Mean nearest-neighbour distance, surface energy and work function in films that contain nitrogen

Below are mean nearest-neighbour distance, surface energy and work function for 10 films that contain nitrogen. All values come from PBE calculations run in VASP 6.6.1.

```
crystal          crystal structure    film  mean nearest-neighbour distance (Å)  surface energy (J/m²)  work function (eV)
HfTi3N4(010)                  C2/m   6.1 Å                                2.023                   2.71               3.256
YSc2Al2N5(100)                C2/m   4.6 Å                                1.915                   2.64               4.929
TiNb2CN2(10-10)              P-3m1  10.7 Å                                2.060                   2.30               4.007
TiTaN(100)                    Cmmm   7.0 Å                                2.092                   2.26               3.534
VWCN(11-20)                    R3m   6.1 Å                                1.949                   2.04               4.348
Hf3TiCN3(110)                 P4mm   4.5 Å                                2.155                   1.54               2.761
ZrHfN2(110)                 P4/mmm  11.4 Å                                2.238                   1.40               2.303
ZrHfTiN3(010)                 Imm2   9.0 Å                                2.145                   1.39               2.333
ZrTi2N3(010)                  Immm   4.4 Å                                2.108                   1.28               2.606
ZrTi4N5(001)                  I4/m   8.7 Å                                2.050                   1.24               2.658
```

Crystals with larger mean nearest-neighbour distances mostly have smaller work functions. TiNb2CN2(10-10) and HfTi3N4(010) go against this. TiNb2CN2(10-10) has the larger mean nearest-neighbour distance (2.060 Å against 2.023 Å), yet its work function, 4.007 eV, is larger than that of HfTi3N4(010), 3.256 eV. A further case is TiTaN(100) against ZrTi4N5(001). Although TiTaN(100) has the larger mean nearest-neighbour distance (2.092 Å versus 2.050 Å), its work function is larger, at 3.534 eV compared with 2.658 eV for ZrTi4N5(001). For TiNb2CN2(10-10) the mean nearest-neighbour distance is 2.060 Å, for ZrTi4N5(001) it is 2.050 Å, almost the same. The work function, by contrast, is 4.007 eV for TiNb2CN2(10-10) and 2.658 eV for ZrTi4N5(001). ZrHfN2(110) and YSc2Al2N5(100) mark the two ends of the range in mean nearest-neighbour distance, with 2.238 Å and 1.915 Å.